For 9 crystals that contain oxygen I calculated the effective electron mass and refractive index with HLE16, running the calculations in VASP 6.6.1. The results are in the table that follows. The crystal structures used here had already been relaxed with HSE06. Unlike the other columns, the mean atomic mass follows from the formula alone.

| crystal | structure | mean atomic mass (u) | electron mass (mₑ) | long-wavelength refractive index |
|---|---|---|---|---|
| BaCa3Sb2O | I4mm | 73.9 | 0.3 | 2.737 |
| Li6PIO5 | F-43m | 21.5 | 0.6 | 1.613 |
| Zn2SiSnO6 | R3 | 37.4 | 0.3 | 1.862 |
| BaPb3O4 | I4mm | 102.9 | 2.0 | 2.012 |
| Ca2ScTaO6 | Fm-3m | 40.2 | 0.7 | 2.102 |
| Zn2GeSnO6 | R3 | 41.8 | 0.3 | 1.906 |
| BaSr2CaSb2O | I4mm | 87.5 | 0.4 | 2.681 |
| BaCaScTaO6 | F-43m | 49.9 | 0.7 | 2.130 |
| BaSr3Sb2O | I4mm | 94.2 | 0.3 | 2.631 |

The refractive index ranges from 1.613 for Li6PIO5 to 2.737 for BaCa3Sb2O. Crystals with a higher refractive index mostly have a higher mean atomic mass as well. Compare BaCa3Sb2O with BaPb3O4. Although BaCa3Sb2O has the higher refractive index, 2.737 against 2.012, its mean atomic mass of 73.9 u is lower than that of BaPb3O4, 102.9 u. If I take the 3 crystals that contain antimony, their refractive indices average 2.683. For the rest of the table the average is 1.938.

I should add that such calculations leave open whether each of these crystals can be made. Some of them exist only on paper.